# The density and band gap of crystals that contain sodium

Listed are 8 crystals that contain sodium with their density and band gap, each calculated with PBEsol in VASP 6.6.1.

| crystal | structure | density (g/cm³) | band gap (eV) |
|---|---|---|---|
| NaLaZnCd3P4 | Pm | 5.30 | 0.7 |
| NaGe2N3 | Cmc2_1 | 4.76 | 2.5 |
| NaLi3 | Fm-3m | 0.75 | 0.0 |
| KNaLi6Pb2O8 | P1 | 4.97 | 1.5 |
| NaCuO | I4/mmm | 3.79 | 1.2 |
| Na2AlGaF8 | Amm2 | 3.24 | 5.6 |
| Na2LiTe3 | Cmcm | 4.13 | 0.0 |
| K3NaI4 | Pm-3m | 3.29 | 3.5 |

No crystal in the table exceeds the density of NaLaZnCd3P4 (5.30 g/cm³), and none falls below that of NaLi3 (0.75 g/cm³). Across these crystals, the density gives no clear indication of the band gap.

As is usual for PBEsol, the calculated band gaps tend to be smaller than measured ones.